**Point defects in crystals that contain rubidium: maximum atomic spin moment and maximum gap near the Fermi level**

The table below lists the maximum atomic spin moment and maximum gap near the Fermi level of 16 point defects in crystals that contain rubidium, all of which I calculated with HSE06 in VASP. The structures used here had been relaxed beforehand with PBEsol, not with the method of the calculations themselves.

```
crystal    crystal structure                                                                 defect  max. spin moment of an atom (μB)  max. gap near the Fermi level (eV)
RbKIBr                P4/mmm                                            I vacancy, cell of 31 atoms                             0.009                                3.87
RbCl               rock salt                                           Cl vacancy, cell of 31 atoms                             0.011                                4.91
Rb2AgSb                 Cmcm                                                               12.5% Mg                             0.029                                1.24
RbMg2AsSe              I-4m2    As vacancy, −1% biaxial strain in the (001) plane, cell of 24 atoms                             0.051                                0.41
RbAuSe                  Cmcm  Au vacancy, +1.5% biaxial strain in the (001) plane, cell of 23 atoms                             0.122                                2.48
Rb2KTaO8               I-42m                                           Rb vacancy, cell of 23 atoms                             0.127                                4.68
Rb3Sb               P6_3/mmc                                             Sn-doped, cell of 24 atoms                             0.253                                0.20
RbKSe3                    P1                                             As-doped, cell of 30 atoms                             0.257                                0.85
RbLiSe                P4/nmm                                       H interstitial, cell of 25 atoms                             0.307                                2.14
RbBr               rock salt                                       H interstitial, cell of 33 atoms                             0.356                                3.77
Rb2PtI6                Fm-3m                                            I vacancy, cell of 35 atoms                             0.370                                0.56
CsRbIBr               P4/mmm                                                               12.5% Te                             0.468                                2.72
RbKTiCl6               F-43m                                      Rb interstitial, cell of 37 atoms                             0.480                                2.48
Rb4TiSe4               P-43m                                           Ti vacancy, cell of 35 atoms                             0.501                                2.48
RbKH2                 P4/mmm                                                                  25% O                             0.685                                4.42
RbNiCl3             P6_3/mmc                                           Ni vacancy, cell of 29 atoms                             1.587                                3.01
```

Sorting the crystals by maximum gap near the Fermi level brings no clear order into their maximum atomic spin moment.